This page collects 8 crystals of space group C2/m that contain bismuth together with their volume per atom and density, which we calculated with SevenNet-l3i5 using SevenNet. Note on the columns: the mean atomic mass follows from the formula alone and does not depend on the calculations.

| crystal | mean atomic mass (u) | volume per atom (Å³) | density (g/cm³) |
|---|---|---|---|
| Ca2BiSbO6 | 50.69 | 14.4 | 5.8 |
| Ba2BiSbO6 | 70.14 | 16.2 | 7.2 |
| BiAs | 141.95 | 30.3 | 7.8 |
| Bi | 208.98 | 34.1 | 10.2 |
| Sr2BiSbO6 | 60.20 | 15.3 | 6.5 |
| Bi8TeSe3O8 | 108.22 | 19.5 | 9.2 |
| Ti3Bi4O12 | 61.66 | 13.4 | 7.6 |
| InBi | 161.90 | 31.4 | 8.6 |

There is a general tendency for the mean atomic mass to be higher in crystals whose density is higher, with some exceptions. One exception to this is Bi8TeSe3O8, which has a higher density than BiAs (9.2 g/cm³ against 7.8 g/cm³), yet its mean atomic mass of 108.22 u is lower than the 141.95 u of BiAs. Because density is the mean atomic mass over the volume per atom, the roomier packing of BiAs (30.3 Å³ per atom, against 19.5 Å³ for Bi8TeSe3O8) accounts for its lower density, even though its atoms are heavier. Looking at the density, the values span from 5.8 g/cm³ for Ca2BiSbO6 to 10.2 g/cm³ for Bi.